### Isotopically pure lattice thermal conductivity at 300 K and density of crystals of space group I-4 from calculation

Calculations with PBEsol in the unnamed plane-wave code supplied the isotopically pure lattice thermal conductivity at 300 K and density shown here for 13 crystals of space group I-4.

| crystal | lattice thermal conductivity at 300 K, single isotopes (W/(m K)) | density (g/cm³) |
|---|---|---|
| ZnCu2GeTe4 | 10.72 | 6.06 |
| ZnCu2PbS4 | 6.97 | 5.43 |
| Cd2GeSnAs4 | 6.64 | 5.62 |
| In2CuAgTe4 | 4.15 | 6.06 |
| Al4GaP5 | 36.30 | 2.71 |
| GaCuHg2Se4 | 1.60 | 7.10 |
| Cu2ZnSnS4 | 12.72 | 4.70 |
| Al2CuAgTe4 | 4.89 | 5.40 |
| ZnCu2PbSe4 | 4.97 | 6.35 |
| Zr2TiGeO8 | 5.45 | 5.68 |
| Al4GaN5 | 97.75 | 3.86 |
| Cu2ZnSnSe4 | 7.66 | 5.75 |
| ZnCu2GeS4 | 11.47 | 4.49 |

Values of isotopically pure lattice thermal conductivity at 300 K range from 1.60 W/(m K) for GaCuHg2Se4 up to 97.75 W/(m K) for Al4GaN5. Across the table, isotopically pure lattice thermal conductivity at 300 K mostly falls as density increases, so a higher density tends to mean a lower isotopically pure lattice thermal conductivity at 300 K. Consider ZnCu2GeTe4 and Al2CuAgTe4. Although the density of ZnCu2GeTe4 is higher (6.06 g/cm³ against 5.40 g/cm³), its isotopically pure lattice thermal conductivity at 300 K is higher: 10.72 W/(m K) against 4.89 W/(m K).